**Computed minimum optical phonon frequency, maximum zone-centre phonon frequency without LO shift and lattice parameter a for a set of crystals of space group F-43m**

Calculated values of minimum optical phonon frequency, maximum zone-centre phonon frequency without LO shift and lattice parameter a are reported here for 8 crystals of space group F-43m. They were obtained with the unnamed plane-wave code at the HSE06 level.

| crystal | min. optical phonon at Γ (cm⁻¹) | max. phonon at Γ, no LO shift (cm⁻¹) | a (Å) |
|---|---|---|---|
| SiGeO4 | −120 | 1178 | 7.6535 |
| SnSiO4 | −111 | 1118 | 8.0953 |
| TiSiO4 | 33 | 1110 | 7.8690 |
| HfSiO4 | 54 | 1091 | 8.1959 |
| SiPbO4 | −146 | 1074 | 8.2945 |
| LiScRhSb | 160 | 380 | 6.3823 |
| LiLuRhSb | 143 | 348 | 6.5255 |
| LiYRhSb | 134 | 342 | 6.5924 |

As a rule, though not in every case, the lattice parameter a is smaller for crystals whose minimum optical phonon frequency is higher. HfSiO4 and SiGeO4 provide a counterexample. The minimum optical phonon frequency of HfSiO4 is higher (54 cm⁻¹ against −120 cm⁻¹), but the lattice parameter a of HfSiO4 is larger (8.1959 Å against 7.6535 Å).

SiPbO4 shows the largest lattice parameter a of all entries, 8.2945 Å. At the other end of the range lies LiScRhSb, with 6.3823 Å. Taking the 5 entries that contain oxygen separately, we obtain a mean lattice parameter a of 8.0216 Å, against 6.5001 Å for the rest of the table.

Imaginary phonon frequencies are listed here as negative numbers. Their presence shows that the structure is not stable in the form considered.